Volume per atom, elastic constant C33, Young's modulus and formation energy of crystals of three elements: calculated values

The volume per atom, elastic constant C33, Young's modulus and formation energy of 8 crystals of three elements are given below. These values come from calculations with MACE-MPA-0+D3(BJ) in MACE.

```
crystal   structure  volume per atom (Å³)  C33 (GPa)  Young's modulus (GPa)  formation energy (eV/atom)
Si4SnC5         R3m                  11.4        455                  316.2                     -0.0309
AlGa4Sb5      I-4m2                  28.7         75                   67.0                     -0.1070
HfSeS          P3m1                  22.7         40                   61.0                     -1.5409
Sc2Te2Se        R3m                  26.6         51                   50.8                     -1.3345
MgSn3O4        P4mm                  17.7         41                   48.6                     -1.7176
TiNiCl6          R3                  22.9         21                   23.0                     -1.3709
RbZnCl3    P6_3/mmc                  25.6         58                   17.9                     -1.6885
Li4I3Cl        P3m1                  28.1         19                   16.2                     -1.5524
```

A tendency appears when we sort by the Young's modulus. As the Young's modulus becomes higher, the elastic constant C33 mostly becomes higher. An exception to the trend: HfSeS has a higher Young's modulus than RbZnCl3 (61.0 GPa against 17.9 GPa), but a lower elastic constant C33 (40 GPa against 58 GPa). For Si4SnC5 the elastic constant C33 is 455 GPa, the highest value in the table. For Li4I3Cl it is 19 GPa, the lowest value.